Computed mean nearest-neighbour distance and surface energy, films with (001) faces that contain arsenic

This table gives calculated mean nearest-neighbour distance and surface energy of 10 films with (001) faces that contain arsenic. The calculations were done with PBE in VASP.

```
crystal	crystal structure	film	mean nearest-neighbour distance (Å)	surface energy (J/m²)
VAs(001)	Pnma	6.3 Å	2.46	1.542
Ni2AsPS2(001)	P2_1	16.9 Å	2.25	0.405
LiCoAs(001)	P4/nmm	12.3 Å	2.46	0.355
Mg2CuAgAs2(001)	P-4m2	6.6 Å	2.82	0.506
Zn2As3I(001)	C2/c	7.7 Å	2.50	0.627
GaCo2As(001)	P2_1	14.2 Å	2.35	1.091
YAs(001)	rock salt	14.6 Å	2.88	0.652
MoAs(001)	Pnma	9.7 Å	2.50	1.928
Hg2As3I(001)	C2/c	12.5 Å	2.60	0.416
NiAsSe(001)	P2_13	5.9 Å	2.37	0.490
```

The surface energy ranges from 0.355 J/m² for LiCoAs(001) to 1.928 J/m² for MoAs(001). No consistent trend connects the surface energies to the mean nearest-neighbour distances in this set.